### Crystals that contain aluminium: calculated density and volume per atom

The table below lists the density and volume per atom of 8 crystals that contain aluminium, which I calculated with PET-MAD-S 1.6 in UPET. Mean atomic mass is fixed by the formula, so it is not a result of these calculations.

```
crystal       structure  density (g/cm³)  volume per atom (Å³)  mean atomic mass (u)
AlGa7SbAs5P2         Pm            4.869                  22.9                  67.1
Al2Ni              C2/m            4.686                  13.3                  37.6
AlIn4Sb3As2         R3m            5.333                  31.2                 100.1
AlIn3P2N2          Cmm2            5.123                  18.7                  57.7
Ti2VAlO8            I-4            4.451                   9.4                  25.1
AlAuN2              R3m            8.395                  12.5                  63.0
Al3Ga2Sb5           R3m            4.700                  29.3                  82.9
AlGaInP3             Cm            3.828                  22.0                  50.7
```

Volume per atom and mean atomic mass broadly move together. Most crystals with a larger volume per atom also have a higher mean atomic mass. One exception is AlGaInP3: its volume per atom is larger than that of AlAuN2 (22.0 Å³ against 12.5 Å³), yet its mean atomic mass is lower (50.7 u against 63.0 u). The 3 crystals that contain antimony have a mean volume per atom of 27.8 Å³. For the others the mean is 15.2 Å³. Of all entries, AlIn4Sb3As2 shows the largest volume per atom (31.2 Å³), while Ti2VAlO8 shows the smallest volume per atom (9.4 Å³).